# Films with (001) faces that contain carbon: density of states near the Fermi level and mean nearest-neighbour distance

Here we collect 7 films with (001) faces that contain carbon. For each one the table gives the density of states near the Fermi level and mean nearest-neighbour distance, calculated with PBEsol using VASP.

| crystal | crystal structure | film | DOS within 0.2 eV of the Fermi level (states/eV per atom) | mean nearest-neighbour distance (Å) |
|---|---|---|---|---|
| HfC(001) | rock salt | 13.8 Å | 0.1 | 2.2574 |
| Hf2NbC3(001) | I4/mmm | 20.4 Å | 0.2 | 2.2252 |
| TaNb2C3(001) | I4/mmm | 6.7 Å | 0.4 | 2.1527 |
| Ti2NbCN2(001) | Immm | 13.7 Å | 0.4 | 2.0936 |
| Ta2Nb2Mo2C3(001) | C2/m | 20.9 Å | 0.5 | 2.1338 |
| VC(001) | rock salt | 10.3 Å | 0.6 | 2.0015 |
| Mo2C(001) | Pbcn | 5.2 Å | 0.7 | 2.0355 |

Crystals with a higher density of states near the Fermi level tend to have a smaller mean nearest-neighbour distance, though not in every case. An example that breaks the pattern: Ta2Nb2Mo2C3(001) (density of states near the Fermi level 0.5 states/eV per atom, mean nearest-neighbour distance 2.1338 Å) and Ti2NbCN2(001) (density of states near the Fermi level 0.4 states/eV per atom, mean nearest-neighbour distance 2.0936 Å). Although the density of states near the Fermi level of Ta2Nb2Mo2C3(001) is higher, its mean nearest-neighbour distance is larger. The mean nearest-neighbour distance ranges from 2.0015 Å for VC(001) up to 2.2574 Å for HfC(001).